None of the values below were measured. The net spin moments per atom of these 15 crystals that contain manganese were calculated with r2SCAN in VASP. These values rest on structures that had already been relaxed with a different method, PBEsol. No calculation was needed for the mean atomic mass, which the formula determines.

```json
[
  {"crystal": "MnNi6Pt", "structure": "Pmm2", "mean atomic mass (u)": 75, "net moment per atom (μB)": 1.0},
  {"crystal": "MnAl4Ni3", "structure": "P4/mmm", "mean atomic mass (u)": 42, "net moment per atom (μB)": 0.3},
  {"crystal": "Sc2MnS3", "structure": "Immm", "mean atomic mass (u)": 40, "net moment per atom (μB)": 0.7},
  {"crystal": "Sr2HfMnO6", "structure": "I4/m", "mean atomic mass (u)": 50, "net moment per atom (μB)": 0.3},
  {"crystal": "MnS", "structure": "R-3m", "mean atomic mass (u)": 43, "net moment per atom (μB)": 0.0},
  {"crystal": "Mn2Ni5Pt", "structure": "P4/mmm", "mean atomic mass (u)": 75, "net moment per atom (μB)": 1.4},
  {"crystal": "MnCrO4", "structure": "Cmmm", "mean atomic mass (u)": 28, "net moment per atom (μB)": 0.2},
  {"crystal": "MnCoP", "structure": "Pnma", "mean atomic mass (u)": 48, "net moment per atom (μB)": 1.0},
  {"crystal": "Mn4Al5Co", "structure": "P4/mmm", "mean atomic mass (u)": 41, "net moment per atom (μB)": 1.0},
  {"crystal": "MnFeNi6", "structure": "P4/mmm", "mean atomic mass (u)": 58, "net moment per atom (μB)": 1.3},
  {"crystal": "MnFePt6", "structure": "Fm-3m", "mean atomic mass (u)": 160, "net moment per atom (μB)": 1.2},
  {"crystal": "Mn2AlAu", "structure": "Pmmm", "mean atomic mass (u)": 83, "net moment per atom (μB)": 1.8},
  {"crystal": "MnWO4", "structure": "P2/c", "mean atomic mass (u)": 50, "net moment per atom (μB)": 0.8},
  {"crystal": "NaMn3CrO8", "structure": "P-1", "mean atomic mass (u)": 28, "net moment per atom (μB)": 0.0},
  {"crystal": "BaSrMn2O6", "structure": "P-6m2", "mean atomic mass (u)": 43, "net moment per atom (μB)": 0.6}
]
```

By and large, the larger the net spin moment per atom, the higher the mean atomic mass. The tendency has exceptions, among them Mn4Al5Co and Sr2HfMnO6. Although the net spin moment per atom of Mn4Al5Co is larger, at 1.0 μB against 0.3 μB, its mean atomic mass is lower: 41 u against 50 u. The 5 crystals that contain oxygen have a mean net spin moment per atom of 0.4 μB, the others one of 1.0 μB.